The table lists the formation energy and net spin moment per atom of 15 crystals that contain ruthenium, calculated with PBE+U in VASP.

```
crystal      structure  formation energy (eV/atom)  net moment per atom (μB)
Gd2In3Ru2         Pnma                      -0.283                      2.05
Eu2Ga5Ru3         Ibam                      -0.324                      1.42
Gd3RhRu         P6_3/m                      -0.382                      4.39
Gd2GaRu2          Cmce                      -0.392                      2.83
Gd3Rh4Ru          Cmcm                      -0.410                      2.55
GdRuSiGe          Immm                      -0.657                      0.01
LiNiRuO4          P2_1                      -1.531                      0.00
Cr4Ru2O11         C2/m                      -1.532                      0.57
BaCo3Ru4O12       Im-3                      -1.549                      0.05
Mn2Co3RuO8        C2/m                      -1.592                      0.50
CaFe3Ru4O12       Im-3                      -1.619                      0.20
VRu2O6            C2/c                      -1.676                      0.15
Sr3NiRu2O9        Cmcm                      -2.213                      0.40
Ba3CrRuO7         I4mm                      -2.539                      0.00
Sr4FeRuO8         Cmmm                      -2.581                      0.00
```

Of all entries, Gd2In3Ru2 has the highest formation energy, at -0.283 eV/atom, and Sr4FeRuO8 the lowest, at -2.581 eV/atom. Crystals with a higher formation energy mostly have a larger net spin moment per atom as well. LiNiRuO4 goes against this: its formation energy is higher than that of Sr3NiRu2O9 (-1.531 eV/atom against -2.213 eV/atom), yet its net spin moment per atom is smaller (0.00 μB against 0.40 μB). The trend fails for GdRuSiGe and Mn2Co3RuO8 as well: although GdRuSiGe has the higher formation energy of the two (-0.657 eV/atom, compared with -1.592 eV/atom for Mn2Co3RuO8), its net spin moment per atom of 0.01 μB is smaller than the 0.50 μB of Mn2Co3RuO8. The 9 crystals that contain oxygen have a mean formation energy of -1.870 eV/atom, the others one of -0.408 eV/atom.